# Results for crystals of space group P6/mmm: minimum optical phonon frequency and mean nearest-neighbour distance

We calculated the minimum optical phonon frequency and mean nearest-neighbour distance of 16 crystals of space group P6/mmm with MACE-MPA-0, using MACE 0.3.16, and collect the values below.

```
crystal,min. optical phonon at Γ (cm⁻¹),mean nearest-neighbour distance (Å)
LaRu3Si2,63.08,2.572
MgGa6Ir6,-79.18,2.583
YGa2,39.08,2.691
LaGdRu6Sn4,-77.03,2.781
HfCo3C2,81.36,2.115
CoRuSn2,-72.90,2.653
VAl2,-41.33,2.565
CrB2,372.67,1.901
CoCu2Ag,-71.09,2.540
Ag2P,-81.79,2.734
In2Ni3Au,15.64,2.627
NbB2,354.44,2.025
TaMn2B6,106.13,1.915
Ir6MoSi6,-153.25,2.463
NbCo6Si6,-44.25,2.360
LiZn3B,32.53,2.316
```

In most pairs of crystals, the one with the larger mean nearest-neighbour distance has the lower minimum optical phonon frequency. YGa2 and Ir6MoSi6 go against this tendency. YGa2 has the larger mean nearest-neighbour distance (2.691 Å against 2.463 Å), yet its minimum optical phonon frequency, 39.08 cm⁻¹, is higher than that of Ir6MoSi6, -153.25 cm⁻¹. The 4 crystals that contain boron have a mean minimum optical phonon frequency of 216.44 cm⁻¹, the others one of -35.14 cm⁻¹. The phonon table lists imaginary frequencies as negative values. Any such value shows that the structure in its present form is not stable.